Crystals of three elements compared by mean nearest-neighbour distance and maximum zone-centre phonon frequency without LO shift

The table below lists the mean nearest-neighbour distance and maximum zone-centre phonon frequency without LO shift of 16 crystals of three elements. All values were calculated with r2SCAN in the unnamed code.

```json
[
  {"crystal": "SrCaSi", "structure": "Pnma", "mean nearest-neighbour distance (Å)": 3.113, "max. phonon at Γ, no LO shift (cm⁻¹)": 245.49},
  {"crystal": "HfSO", "structure": "P2_13", "mean nearest-neighbour distance (Å)": 2.240, "max. phonon at Γ, no LO shift (cm⁻¹)": 597.15},
  {"crystal": "CaMg3Se4", "structure": "Cm", "mean nearest-neighbour distance (Å)": 2.599, "max. phonon at Γ, no LO shift (cm⁻¹)": 303.25},
  {"crystal": "V2Zn5Al", "structure": "C222", "mean nearest-neighbour distance (Å)": 2.670, "max. phonon at Γ, no LO shift (cm⁻¹)": 293.88},
  {"crystal": "Na3NbSe4", "structure": "I-43m", "mean nearest-neighbour distance (Å)": 2.655, "max. phonon at Γ, no LO shift (cm⁻¹)": 301.39},
  {"crystal": "In4Se3S", "structure": "Pm-3m", "mean nearest-neighbour distance (Å)": 2.908, "max. phonon at Γ, no LO shift (cm⁻¹)": 152.11},
  {"crystal": "Ta2AgRu", "structure": "I4/mmm", "mean nearest-neighbour distance (Å)": 2.833, "max. phonon at Γ, no LO shift (cm⁻¹)": 209.38},
  {"crystal": "CaPd5Se", "structure": "P4/mmm", "mean nearest-neighbour distance (Å)": 2.638, "max. phonon at Γ, no LO shift (cm⁻¹)": 228.77},
  {"crystal": "MgZn3S4", "structure": "P3m1", "mean nearest-neighbour distance (Å)": 2.345, "max. phonon at Γ, no LO shift (cm⁻¹)": 394.39},
  {"crystal": "Al5Co4Pt", "structure": "P4/mmm", "mean nearest-neighbour distance (Å)": 2.472, "max. phonon at Γ, no LO shift (cm⁻¹)": 422.87},
  {"crystal": "TaNb2C3", "structure": "Immm", "mean nearest-neighbour distance (Å)": 2.228, "max. phonon at Γ, no LO shift (cm⁻¹)": 635.74},
  {"crystal": "Mg2PN3", "structure": "Cmc2_1", "mean nearest-neighbour distance (Å)": 1.780, "max. phonon at Γ, no LO shift (cm⁻¹)": 1002.95},
  {"crystal": "MgTiF6", "structure": "R-3", "mean nearest-neighbour distance (Å)": 1.882, "max. phonon at Γ, no LO shift (cm⁻¹)": 677.59},
  {"crystal": "TaCo2Ag", "structure": "P4/mmm", "mean nearest-neighbour distance (Å)": 2.602, "max. phonon at Γ, no LO shift (cm⁻¹)": 263.72},
  {"crystal": "GaIn3N4", "structure": "P3m1", "mean nearest-neighbour distance (Å)": 2.074, "max. phonon at Γ, no LO shift (cm⁻¹)": 670.04},
  {"crystal": "NbAlW", "structure": "P-6m2", "mean nearest-neighbour distance (Å)": 2.683, "max. phonon at Γ, no LO shift (cm⁻¹)": 263.08}
]
```

Crystals with a larger mean nearest-neighbour distance mostly have a lower maximum zone-centre phonon frequency without LO shift, though this is a tendency and not a strict rule. SrCaSi and Ta2AgRu go against this trend. SrCaSi has the larger mean nearest-neighbour distance of the two (3.113 Å against 2.833 Å), yet its maximum zone-centre phonon frequency without LO shift (245.49 cm⁻¹) is higher than that of Ta2AgRu (209.38 cm⁻¹).